## Surface energy and work function of films with (001) faces that contain silver

Calculations with PBE in GPAW gave the surface energy and work function of 18 films with (001) faces that contain silver. The table below shows the results.

```
crystal          crystal structure    film  surface energy (J/m²)  work function (eV)
Cs2AgF4(001)                I4/mmm  22.2 Å                   0.06                4.17
CuAgF4(001)                 P2_1/c   8.6 Å                   0.11                6.93
Ag2Se(001)              P2_12_12_1  15.4 Å                   0.28                5.00
Ag2Te(001)                  P2_1/c  15.5 Å                   0.31                4.24
CuAgSn(001)                 I4/mmm  12.8 Å                   0.43                4.30
Mg2CuAgAs2(001)              P-4m2  19.9 Å                   0.50                3.46
AgAs2(001)                    Pnnm   9.1 Å                   0.60                4.23
Al3Ag(001)                    C2/m   5.0 Å                   0.64                4.23
CaAg(001)                     Cmcm  11.7 Å                   0.66                3.11
LiAg(001)                 I4_1/amd   6.0 Å                   0.69                3.28
Ca2Ag7(001)                   Cmcm   7.1 Å                   0.72                4.00
Ag(001)                        fcc  10.4 Å                   0.81                4.29
CdAg2(001)                    Immm   9.0 Å                   0.83                4.20
Al3Ag2(001)                   C2/m  15.0 Å                   0.92                4.26
Ag2Pd(001)                    Immm  13.0 Å                   0.99                4.33
Ni3Ag2Sn2(001)                C2/m  10.2 Å                   1.00                4.24
Al2CuAg2(001)                 Immm  20.4 Å                   1.21                4.17
Ti2Ag(001)                  I4/mmm  12.1 Å                   2.76                3.90
```

The surface energy of Ti2Ag(001) is 2.76 J/m². This is the highest value in the table. The surface energy of Cs2AgF4(001) is the lowest, at 0.06 J/m². No clear link between the surface energy and the work function appears in these data.